This table contains calculated effective hole mass and volume per atom for 8 crystals of space group P2_1/c. Method: PBEsol. Code: VASP.

| crystal | hole mass (mₑ) | volume per atom (Å³) |
|---|---|---|
| Ba2Bi2O5 | 1.351 | 18.369 |
| Pb2P2O7 | 0.999 | 15.534 |
| LuScAl2O6 | 1.082 | 10.934 |
| BeCuN | 1.333 | 9.953 |
| BaZrAl2O6 | 1.410 | 13.590 |
| WO3 | 2.285 | 13.630 |
| SrSnO2 | 0.587 | 16.921 |
| HfO2 | 2.551 | 11.284 |

No clear relation between volume per atom and effective hole mass appears in this table. Although BaZrAl2O6 and WO3 nearly agree in volume per atom, at 13.590 Å³ and 13.630 Å³, their values of effective hole mass are distinct: 1.410 mₑ and 2.285 mₑ.